### Calculated band gap and maximum zone-centre phonon frequency without LO shift for crystals that contain zinc

The table lists 8 crystals that contain zinc with their band gap and maximum zone-centre phonon frequency without LO shift, calculated with PBE in VASP 6.6.1.

```
crystal,band gap (eV),"max. phonon at Γ, no LO shift (cm⁻¹)"
ZnSiSb2 (P3m1),0.000,340
ZnTe (rock salt),0.000,62
ZnGa2 (P4/mmm),0.000,188
MgZn2SnO4 (P3m1),0.338,528
Mg2ZnTe2S (P3m1),0.582,355
ZnPdO2 (Pmna),0.904,596
Zn5SeS4 (R3m),1.458,322
Li6ZnO4 (P4_2/nmc),3.604,668
```

- The highest maximum zone-centre phonon frequency without LO shift belongs to Li6ZnO4, at 668 cm⁻¹. The lowest belongs to ZnTe, at 62 cm⁻¹.
- The maximum zone-centre phonon frequency without LO shift and the band gap tend to rise together: a higher maximum zone-centre phonon frequency without LO shift usually means a larger band gap.
- The tendency does not hold for MgZn2SnO4 and Zn5SeS4. Although MgZn2SnO4 has the higher maximum zone-centre phonon frequency without LO shift, 528 cm⁻¹ compared with 322 cm⁻¹, its band gap of 0.338 eV is smaller than the 1.458 eV of Zn5SeS4.